Crystals that contain iron: calculated net spin moments per atom

For 9 crystals that contain iron, the net spin moments per atom given below were computed with the unnamed code at the HSE06 level. Structural relaxation preceded the present calculations and was carried out with PBEsol. The mean atomic mass is not a computed quantity but follows directly from the chemical formula.

```
crystal	structure	net moment per atom (μB)	mean atomic mass (u)
FeSbTeC	Pmn2_1	0.021	79.30
BaLaFe2O6	R32	0.900	48.39
La2TiFeO6	P4/mmm	0.160	47.75
Ba2VFeO6	Pmm2	0.500	47.74
AlFe2BiO6	R3	0.600	44.36
InFeO3	R32	1.000	43.73
LaFe3O6	P3m1	1.500	40.24
GaFeO3	R32	1.000	34.71
AlFeO3	R32	1.000	26.16
```

Of all entries, LaFe3O6 shows the largest net spin moment per atom, 1.500 μB, whereas the net spin moment per atom of FeSbTeC, 0.021 μB, is the smallest. The data indicate an inverse tendency: where the mean atomic mass is higher, the net spin moment per atom is mostly smaller.

One departure from the trend concerns BaLaFe2O6 and Ba2VFeO6: the mean atomic mass of BaLaFe2O6 is higher (48.39 u versus 47.74 u), yet its net spin moment per atom (0.900 μB) is larger than that of Ba2VFeO6 (0.500 μB). The comparison of BaLaFe2O6 with La2TiFeO6 is instructive: the mean atomic mass is practically equal (48.39 u versus 47.75 u), while the net spin moment per atom differs clearly (0.900 μB versus 0.160 μB).